## A table of computed distance to the site's neighbours and maximum gap near the Fermi level for point defects in crystals that contain tungsten

The table lists 9 point defects in crystals that contain tungsten with their distance to the site's neighbours and maximum gap near the Fermi level. We calculated these values with GFN1-xTB, using tblite.

| crystal | crystal structure | defect | mean distance to neighbours (Å) | max. gap near the Fermi level (eV) |
|---|---|---|---|---|
| WSe2 | – | Br-doped, sheet, cell of 36 atoms | 2.81 | 1.58 |
| W2MoSe2S4 | – | Sb-doped, sheet, cell of 27 atoms | 2.75 | 1.22 |
| W2Mo2SeS7 | P3m1 | 14.3% P | 2.55 | 0.40 |
| W2Se3S | C2/m | 8.33% Cl | 2.54 | 0.39 |
| WSeS | Cm | 12.5% As | 2.54 | 0.86 |
| WMoSeS3 | P3m1 | P-doped, cell of 24 atoms | 2.51 | 1.13 |
| W4SeS7 | Pm | 14.3% P | 2.47 | 0.57 |
| WMo3Se4S4 | Cm | 16.7% V | 2.42 | 0.39 |
| WMoSe3S | P3m1 | Cr-doped, cell of 24 atoms | 2.40 | 0.29 |

The distance to the site's neighbours reaches its maximum of 2.81 Å for Br-doped WSe2. Its minimum, 2.40 Å, belongs to Cr-doped WMoSe3S. Crystals with a larger maximum gap near the Fermi level tend to have a larger distance to the site's neighbours. The trend is not strict. Compare P-doped WMoSeS3 with W2Mo2SeS7 with 14.3% P. The maximum gap near the Fermi level is larger for P-doped WMoSeS3 (1.13 eV against 0.40 eV). The distance to the site's neighbours is smaller for P-doped WMoSeS3 (2.51 Å against 2.55 Å).